## Table of maximum zone-centre phonon frequency without LO shift, shear modulus, Drude plasma energy and Poisson's ratio for crystals of space group Immm

We calculated the maximum zone-centre phonon frequency without LO shift, shear modulus, Drude plasma energy and Poisson's ratio of 9 crystals of space group Immm with PBEsol in VASP 6.6.1. The results are collected in the table.

| crystal | max. phonon at Γ, no LO shift (cm⁻¹) | shear modulus (GPa) | Drude plasma energy (eV) | Poisson's ratio |
|---|---|---|---|---|
| VMo3 | 289 | 114.11 | 7.396 | 0.31 |
| ZrTa2C3 | 642 | 217.56 | 6.689 | 0.21 |
| TiTa2C3 | 682 | 227.52 | 6.659 | 0.21 |
| Cu2Ru | 222 | 64.90 | 6.351 | 0.36 |
| TiNb2C3 | 650 | 215.12 | 6.133 | 0.21 |
| TaPd2 | 208 | 86.94 | 5.588 | 0.33 |
| PdW2B2 | 803 | 142.10 | 3.647 | 0.31 |
| Hf2TiC3 | 684 | 185.22 | 3.491 | 0.21 |
| Nb2NiSi2 | 489 | 133.82 | 2.682 | 0.24 |

As a tendency, the maximum zone-centre phonon frequency without LO shift is higher for the crystals with a higher shear modulus. ZrTa2C3 does not follow this tendency: its shear modulus is higher than that of PdW2B2 (217.56 GPa compared with 142.10 GPa), yet its maximum zone-centre phonon frequency without LO shift is lower (642 cm⁻¹ compared with 803 cm⁻¹). In this set, TaPd2 has the lowest maximum zone-centre phonon frequency without LO shift, 208 cm⁻¹, and PdW2B2 the highest, 803 cm⁻¹.